Point defects in crystals that contain cobalt: calculated distance to the site's neighbours and change in volume per atom

The table lists the distance to the site's neighbours and change in volume per atom of 10 point defects in crystals that contain cobalt, which we calculate with PET-OMat-S in UPET 0.3.1.

```
crystal	crystal structure	defect	mean distance to neighbours (Å)	change in volume (%)
AlCoCu2	P4mm	Pt-doped, cell of 32 atoms	2.70	1.4
ZrCoF6	Fm-3m	Ta-doped, cell of 32 atoms	1.93	-0.7
CoSbS	Pmn2_1	Mn-doped, cell of 24 atoms	2.45	0.8
FeCoNi	I4mm	20% Zn	2.54	1.5
ZrCo2	cubic Laves	W-doped, cell of 24 atoms	2.46	2.4
Al2CoRu	Heusler	Mn-doped, cell of 32 atoms	2.59	0.1
CoWP	Pnma	25% V	2.75	-1.7
CoNi	P4/mmm	12.5% Fe	2.49	0.6
Co	fcc	6.25% Ru	2.53	1.7
CoRuSi	P-62m	Sb-doped, cell of 27 atoms	2.64	2.9
```

CoWP with 25% V gives the smallest change in volume per atom we find in this table, -1.7 %, while Sb-doped CoRuSi gives the largest change in volume per atom, 2.9 %. The distance to the site's neighbours does not follow the change in volume per atom in any clear way in this set.